PET-OMat-S calculations in UPET gave the mean nearest-neighbour distance and Debye temperature listed here for 18 crystals of three elements.

| crystal | mean nearest-neighbour distance (Å) | elastic Debye temperature (K) |
|---|---|---|
| V2CN (P-6m2) | 1.979 | 632.4 |
| Nb6C5N (P-31m) | 2.244 | 618.7 |
| TaNb3C4 (C2/m) | 2.237 | 615.1 |
| Ga6InN7 (R-3m) | 2.158 | 614.2 |
| Ta2Si3C5 (R3m) | 1.958 | 552.8 |
| Hf3VO8 (Immm) | 2.024 | 500.7 |
| NiMoO4 (Cmcm) | 1.817 | 415.2 |
| Li3CoF6 (R-3) | 1.888 | 406.3 |
| Al6As5P (P3m1) | 2.455 | 402.7 |
| Mn2CoPd (P4/mmm) | 2.559 | 387.6 |
| MnGeS2 (C2/m) | 2.623 | 362.2 |
| ZrTiGe2 (Pmma) | 2.720 | 312.6 |
| LaNiSb (half-Heusler) | 2.866 | 263.8 |
| Ba2SeS (P4/mmm) | 3.288 | 223.5 |
| InAlSb2 (P-4m2) | 2.753 | 222.2 |
| Fe5CoSe6 (P-3m1) | 2.540 | 216.8 |
| In2Cu2Au (P3m1) | 2.633 | 197.8 |
| V3CrTe6 (R-3) | 2.747 | 190.5 |

In Debye temperature, the table spanned 190.5 K (V3CrTe6) to 632.4 K (V2CN). A tendency showed between Debye temperature and mean nearest-neighbour distance: as one rose, the other mostly fell. The comparison of Nb6C5N with Li3CoF6 ran the other way. With 618.7 K against 406.3 K, Nb6C5N had the higher Debye temperature, yet its mean nearest-neighbour distance of 2.244 Å was larger than the 1.888 Å of Li3CoF6. The 3 crystals that contain nitrogen had a mean Debye temperature of 621.8 K, the others one of 351.3 K.